### Crystals of space group Pmm2 that contain oxygen: maximum atomic spin moment and band gap

Calculated values of maximum atomic spin moment and band gap for 6 crystals of space group Pmm2 that contain oxygen follow. Method: PBE. Program: SIESTA 5.4.2.

| crystal | max. spin moment of an atom (μB) | band gap (eV) |
|---|---|---|
| Ti11VO24 | 0.82 | 0.2 |
| ZrHf2MoO8 | 1.65 | 0.5 |
| AlGaCo2Ag2O6 | 2.54 | 0.0 |
| Zr11VO24 | 0.95 | 0.3 |
| Hf11VO24 | 0.96 | 0.3 |
| Zr2HfMoO8 | 1.65 | 0.4 |

Across these crystals, maximum atomic spin moment and band gap vary without a clear connection. The band gap averages 0.4 eV among the 3 crystals that contain zirconium and 0.2 eV among the others.

Calculations with PBE usually give smaller band gaps than measurements do.